# Table of minimum direct gaps for crystals that contain indium

G0W0@PBE calculations in VASP supply the minimum direct gaps for the 13 crystals that contain indium of this table. Relaxation of the crystal structures was done first, with r2SCAN. The mean atomic mass is not a calculated result but follows from the formula.

```
crystal            mean atomic mass (u)  minimum direct gap (eV)
InAlSb2 (R3m)                        96                    0.976
AlGa2InSb4 (Pmm2)                    96                    0.703
AlInSbAs (Pmm2)                      85                    0.672
AlIn3As4 (P-43m)                     84                    0.764
Sc2GaInSe6 (R3)                      75                    1.545
YIn5N6 (P-3m1)                       62                    0.852
Ga3InP4 (P-4m2)                      56                    1.996
AlGaIn4N6 (Cm)                       53                    1.165
La2AlInO6 (R-3)                      52                    6.095
AlIn2N3 (Immm)                       50                    1.866
AlInO3 (P6_3/mmc)                    38                    4.460
AlInO3 (I4/mcm)                      38                    1.867
ScAl2InN4 (P4mm)                     34                    2.058
```

The mean atomic mass mostly falls as the minimum direct gap rises across the table. La2AlInO6 has a larger minimum direct gap than AlInO3 (I4/mcm) (6.095 eV against 1.867 eV). Its mean atomic mass, at 52 u, is nevertheless higher than the 38 u of AlInO3 (I4/mcm). Crystals that contain oxygen, 3 in number, average 4.141 eV in minimum direct gap. The remaining ones average 1.260 eV.